# Crystals that contain niobium: net spin moments per atom

Below are calculated net spin moments per atom for 17 crystals that contain niobium. Method: r2SCAN, program: VASP. Structures: relaxed earlier with PBEsol, then used as they were. The mean atomic mass column isn't a calculated result. It follows directly from the formula.

| crystal | mean atomic mass (u) | net moment per atom (μB) |
|---|---|---|
| NbCoSb (half-Heusler) | 91.20 | 0.694 |
| NbMnO4 (Cmmm) | 35.31 | 0.667 |
| TaNbCr2O8 (Imm2) | 42.15 | 0.500 |
| NbFeSn2O6 (P4/mmm) | 48.22 | 0.479 |
| NbMnSi2 (Pmn2_1) | 51.00 | 0.451 |
| Nb2MoSnO8 (Immm) | 44.04 | 0.314 |
| NbV2MoO6 (R3) | 38.67 | 0.304 |
| TiNb2VSe8 (C2/m) | 76.37 | 0.222 |
| Ta2NbVO8 (Pmmm) | 52.81 | 0.221 |
| Ti2NbVO8 (Cmm2) | 30.63 | 0.167 |
| Hf2NbVO8 (Pmm2) | 52.40 | 0.165 |
| Ti2TaNbO8 (C2/m) | 41.47 | 0.135 |
| Ba4TaNbRu2O12 (I4/mmm) | 60.87 | 0.118 |
| NbVRu2O8 (Pm) | 39.50 | 0.113 |
| Ta5NbFe2S12 (P321) | 74.70 | 0.099 |
| Hf2TiNbO8 (P-42m) | 52.15 | 0.083 |
| Hf2TiNbO8 (P2) | 52.15 | 0.082 |

Sorting by net spin moment per atom tells little about mean atomic mass. The two look unrelated in this set.